## Results for crystals with the fcc structure: Young's modulus, lattice parameter a and Poisson's ratio

Each row below is one of 6 crystals with the fcc structure, with its Young's modulus, lattice parameter a and Poisson's ratio as calculated by the unnamed code using PBEsol.

```
crystal  Young's modulus (GPa)  a (Å)  Poisson's ratio
Sc                          65   4.55            0.300
Ca                          21   5.45            0.302
In                          12   4.68            0.455
Li                          15   4.32            0.318
Rh                         443   3.78            0.253
Ir                         606   3.83            0.240
```

On the whole, lattice parameter a and Young's modulus move in opposite directions here: a larger lattice parameter a usually comes with a lower Young's modulus. An example that goes the other way: the lattice parameter a of Sc (4.55 Å) is larger than that of Li (4.32 Å), and still Sc has a higher Young's modulus, 65 GPa compared with 15 GPa. At the upper end of the lattice parameter a range is Ca, with 5.45 Å. At the lower end is Rh, with 3.78 Å.